Below are the maximum atomic spin moment, mean nearest-neighbour distance, density of states near the Fermi level and work function of 6 single layers. All values were calculated with PW91 using SIESTA.

| crystal | max. spin moment of an atom (μB) | mean nearest-neighbour distance (Å) | DOS within 0.2 eV of the Fermi level (states/eV per atom) | work function (eV) |
|---|---|---|---|---|
| VPtSe2S2 | 1.37 | 2.460 | 0.4 | 5.5 |
| VSnSe4 | 1.27 | 2.585 | 0.5 | 5.7 |
| ZrVSe2S2 | 1.33 | 2.502 | 0.5 | 5.7 |
| HfVSe2S2 | 1.36 | 2.498 | 0.5 | 5.7 |
| VSnSe2S2 | 1.20 | 2.503 | 0.5 | 5.7 |
| ZrTiMoS6 | 1.17 | 2.466 | 0.5 | 5.8 |

The maximum atomic spin moment ranges from 1.17 μB for ZrTiMoS6 up to 1.37 μB for VPtSe2S2. As a rough rule here, the larger the maximum atomic spin moment, the smaller the work function.